Computed maximum atomic spin moment and maximum gap near the Fermi level for a set of point defects in crystals that contain nitrogen

The table lists the maximum atomic spin moment and maximum gap near the Fermi level of 6 point defects in crystals that contain nitrogen. All values were calculated with TM in VASP. All calculations start from structures that had been relaxed with r2SCAN.

```
crystal   crystal structure                                    defect  max. spin moment of an atom (μB)  max. gap near the Fermi level (eV)
Hf3N4                 I-43d                Cr-doped, cell of 28 atoms                               2.0                                0.24
AlN             zinc blende                Ni-doped, cell of 54 atoms                               1.7                                1.35
GaN                wurtzite                                  5.56% Au                               0.5                                0.75
MgCN2                  R-3m  far pair of Ge dopants, cell of 64 atoms                               0.3                                1.86
Mg2InPN4             Pmn2_1                Ge-doped, cell of 64 atoms                               0.2                                1.48
SiC2N4                Pn-3m                Ga-doped, cell of 56 atoms                               0.1                                4.32
```

- Across the table, the maximum atomic spin moment is largest for Cr-doped Hf3N4 and smallest for Ga-doped SiC2N4. The two values are 2.0 μB and 0.1 μB.
- Crystals with a larger maximum atomic spin moment tend to have a smaller maximum gap near the Fermi level.
- Ni-doped AlN runs against this tendency when compared with GaN with 5.56% Au. Its maximum atomic spin moment is larger, with 1.7 μB as opposed to 0.5 μB. Its maximum gap near the Fermi level, however, is larger, with 1.35 eV as opposed to 0.75 eV.